**Crystals that contain palladium: mean nearest-neighbour distance and density**

Logged here are 8 crystals that contain palladium with their mean nearest-neighbour distance and density, computed at the PBEsol level using VASP 6.6.1. The column of mean atomic mass comes from the chemical formula, not from the calculations.

```
crystal	mean atomic mass (u)	mean nearest-neighbour distance (Å)	density (g/cm³)
CoNiPd2Si2Sn2 (Pm)	78.0	2.3803	8.291
ZnAl6Pd (Pmmm)	41.7	2.7128	4.494
Cd3Pd3As2 (Pm)	100.8	2.5930	9.175
In2Pd (antifluorite)	112.0	2.7529	8.687
MgPdO2 (R-3m)	40.7	2.1350	6.540
CoPdSi (Pm)	64.5	2.3147	8.752
PdSe2 (CdI2 type)	88.1	2.5156	7.621
NiPd2RuSi8 (Cm)	49.8	2.3847	5.597
```

Density runs from 4.494 g/cm³ for ZnAl6Pd up to 9.175 g/cm³ for Cd3Pd3As2. By and large, the mean atomic mass rises with the density. Crystals whose density is higher tend to have a mean atomic mass that is higher.

CoPdSi goes against this: its density is higher than that of PdSe2 (8.752 g/cm³ against 7.621 g/cm³), yet its mean atomic mass is lower (64.5 u against 88.1 u). Although the atoms of PdSe2 are heavier than those of CoPdSi, PdSe2 comes out less dense. The reason is volume per atom: 19.2 Å³ against 12.2 Å³.